### Calculated band gap, electron affinity and mean nearest-neighbour distance of films with (010) faces

LDA calculations performed in VASP 6.6.1 provide the band gap, electron affinity and mean nearest-neighbour distance of the 9 films with (010) faces collected here.

| crystal | crystal structure | film | band gap (eV) | electron affinity (eV) | mean nearest-neighbour distance (Å) |
|---|---|---|---|---|---|
| Si2N2O(010) | Cmc2_1 | 11.0 Å | 3.097 | 3.71 | 1.647 |
| TiO2(010) | Pbcn | 10.9 Å | 2.614 | 4.82 | 1.836 |
| Nb2O5(010) | Pmmn | 6.4 Å | 1.618 | 4.40 | 1.878 |
| LuScAlN3(010) | Imm2 | 9.0 Å | 0.383 | 3.42 | 2.118 |
| AlIn2As2P(010) | Cm | 4.1 Å | 1.642 | 3.90 | 2.403 |
| Al3GaSbAs3(010) | Cm | 10.2 Å | 0.574 | 4.68 | 2.450 |
| ZnCdSb3I(010) | Cc | 5.0 Å | 0.814 | 3.69 | 2.668 |
| CdSb(010) | Pbca | 12.2 Å | 0.357 | 4.23 | 2.762 |
| SrLiSb(010) | Pnma | 4.7 Å | 0.716 | 2.77 | 2.861 |

Mean nearest-neighbour distance and band gap are negatively correlated in this set: crystals whose mean nearest-neighbour distance is larger mostly have a smaller band gap. Compared with LuScAlN3(010), ZnCdSb3I(010) combines a larger mean nearest-neighbour distance (2.668 Å versus 2.118 Å) with a larger band gap (0.814 eV versus 0.383 eV), contrary to the tendency stated above.